### Summary of calculated density of states near the Fermi level and degree of spin polarisation near the Fermi level in crystals of space group Cmmm

Here we summarize r2SCAN+rVV10 calculations in VASP 6.6.1 of the density of states near the Fermi level and degree of spin polarisation near the Fermi level for 14 crystals of space group Cmmm. The structures used here come from an earlier relaxation with PBE. Note that the mean atomic mass comes from the formula alone, not from the calculations.

```
crystal	mean atomic mass (u)	DOS within 0.2 eV of the Fermi level (states/eV per atom)	degree of spin polarisation (%)
CoNiF4	32.3	0.84	100
CoNi2Cu	60.0	0.82	64
Fe3Co2Ni	57.3	0.78	65
TaFeSe4	92.1	0.74	43
FeCo	57.4	0.72	64
VMoSe4	77.1	0.70	17
PtMoSe4	101.2	0.57	2
TaVSe4	91.3	0.52	77
TiVO4	27.1	0.44	100
NbVO4	34.6	0.40	89
NbRuO4	43.0	0.38	69
TaVO4	49.3	0.34	100
TaCrSe4	91.5	0.34	52
VWO4	49.8	0.29	74
```

- Averaged over the 5 crystals that contain selenium, the degree of spin polarisation near the Fermi level is 38 %. For the rest of the table it is 81 %.
- On the whole, a higher degree of spin polarisation near the Fermi level goes with a lower mean atomic mass, but not in every case.
- One exception is TaVSe4, with a degree of spin polarisation near the Fermi level of 77 % and a mean atomic mass of 91.3 u, compared with Fe3Co2Ni, with a degree of spin polarisation near the Fermi level of 65 % and a mean atomic mass of 57.3 u. Its degree of spin polarisation near the Fermi level is higher, but its mean atomic mass is higher.